We calculate lattice thermal conductivity at 300 K and volume per atom for 14 crystals that contain oxygen with PET-MAD-S 1.6, running UPET 0.3.1, and list the results below.

| crystal | lattice thermal conductivity at 300 K (W/(m K)) | volume per atom (Å³) |
|---|---|---|
| ZnCO3 (R-3c) | 4.74 | 9.337 |
| MgZn2O3 (P-3m1) | 8.25 | 9.585 |
| GeO2 (I4_1/amd) | 35.23 | 10.322 |
| ZnAlNO (Pmc2_1) | 28.09 | 11.006 |
| ZrO2 (P4_2/nmc) | 4.84 | 11.308 |
| CdCO3 (R-3c) | 4.27 | 11.491 |
| CaCO3 (R-3c) | 3.29 | 12.297 |
| CdO2 (Pa-3) | 9.33 | 12.461 |
| CaSO4 (Cmcm) | 4.77 | 12.691 |
| GaInAg2O4 (P-3m1) | 10.52 | 13.330 |
| Nb2O5 (Pmmn) | 8.08 | 14.019 |
| PbSb2O6 (P-31m) | 5.07 | 14.844 |
| Si2P2O (Cmc2_1) | 31.94 | 18.550 |
| KAs4IO6 (P6/mmm) | 3.60 | 18.734 |

We find no clear link between the volume per atom and the lattice thermal conductivity at 300 K for these crystals. The lattice thermal conductivity at 300 K spans from 3.29 W/(m K) for CaCO3 to 35.23 W/(m K) for GeO2. Si2P2O and KAs4IO6 have nearly the same volume per atom (18.550 Å³ and 18.734 Å³), but their lattice thermal conductivity at 300 K differs clearly: 31.94 W/(m K) against 3.60 W/(m K).